**Shear modulus, elastic constant C44, mean nearest-neighbour distance and elastic constant C33 across crystals of space group P-3m1**

Listed here are 9 crystals of space group P-3m1 together with their shear modulus, elastic constant C44, mean nearest-neighbour distance and elastic constant C33, each obtained from a SevenNet-l3i5 calculation in SevenNet.

```
crystal,shear modulus (GPa),C44 (GPa),mean nearest-neighbour distance (Å),C33 (GPa)
TiNb2N3,87.31,113,2.178,406
Ti3Al2Mo3C4,79.26,78,2.235,302
SrHfI2,25.22,29,3.139,75
AlGaCu2O4,64.07,32,1.897,509
Dy2CF2,49.57,50,2.408,133
AlInCu2Se4,13.04,5,2.361,184
Co2IrSi6,19.46,30,2.305,238
Ce2SnO6,58.95,96,2.276,226
AlGaAg2O4,48.34,16,2.018,407
```

The elastic constant C33 and the mean nearest-neighbour distance largely move against each other, and a smaller mean nearest-neighbour distance is found mostly among the crystals whose elastic constant C33 is higher. Among the crystals that break the pattern are Co2IrSi6 and Ce2SnO6, where a higher elastic constant C33 for Co2IrSi6 (238 GPa against 226 GPa) goes with a larger mean nearest-neighbour distance (2.305 Å against 2.276 Å). No crystal here exceeds SrHfI2 in mean nearest-neighbour distance, and none falls below AlGaCu2O4, whose value of 1.897 Å compares with 3.139 Å for SrHfI2.